## Net spin moments per atom across crystals that contain gadolinium

Below are 9 crystals that contain gadolinium. The net spin moments per atom in the table come from r2SCAN calculations run in VASP. All geometries come from an earlier relaxation with PBEsol. The mean atomic mass is not a calculated result. It follows directly from the chemical formula.

\begin{tabular}{lrrr}
\hline
crystal & structure & net moment per atom (μB) & mean atomic mass (u) \\
\hline
GdIn & CsCl type & 3.682 & 136.0 \\
GdAs & P6\_3/mmc & 3.500 & 116.1 \\
Gd2SiGe & Amm2 & 3.749 & 103.8 \\
LiGdAg2 & P4/mmm & 1.936 & 95.0 \\
GdCo3Ni2 & P6/mmm & 2.101 & 75.2 \\
GdCo2Ni3 & Cmmm & 1.923 & 75.2 \\
GdCo3B2 & P6/mmm & 1.320 & 59.3 \\
GdYO3 & P3m1 & 1.400 & 58.8 \\
Gd2WSiO8 & I-4 & 1.167 & 54.5 \\
\hline
\end{tabular}

The net spin moment per atom ranges from 1.167 μB for Gd2WSiO8 up to 3.749 μB for Gd2SiGe. There is a tendency for the net spin moment per atom to be larger where the mean atomic mass is higher. An exception to this is GdIn compared with Gd2SiGe. Its mean atomic mass is higher (136.0 u against 103.8 u), and still its net spin moment per atom (3.682 μB) is smaller than that of Gd2SiGe (3.749 μB).